# Comparing maximum atomic spin moments among crystals of four elements

Using SIESTA with PBEsol+U, the maximum atomic spin moments were calculated for 10 crystals of four elements, and the results are gathered in the table. Unlike the other columns, the mean atomic mass comes from the formula alone rather than from the calculations.

| crystal | max. spin moment of an atom (μB) | mean atomic mass (u) |
|---|---|---|
| NiPbBi2O6 (R3) | 1.72 | 78 |
| ScFeBi2O6 (R3) | 4.19 | 61 |
| Ba2NiWO6 (Fm-3m) | 1.77 | 61 |
| KMnTlF4 (I4mm) | 4.65 | 53 |
| Sr2LuFeO6 (Fm-3m) | 2.70 | 50 |
| Sr2NiMoO6 (I4/m) | 1.74 | 43 |
| RbKMnF4 (I4mm) | 4.65 | 36 |
| V2HgP4O14 (P-1) | 1.84 | 31 |
| V2CdP4O14 (P-1) | 1.87 | 27 |
| V2ZnP4O14 (P-1) | 1.89 | 25 |

For the series V2ZnP4O14 1.89 μB, V2CdP4O14 1.87 μB, V2HgP4O14 1.84 μB, where only one element changes down a group, the maximum atomic spin moment goes down at every step. We find no consistent pattern linking the maximum atomic spin moment to the mean atomic mass in this table. Splitting the table helps here: the 3 crystals that contain nickel average 1.74 μB in maximum atomic spin moment, the remaining ones 3.11 μB.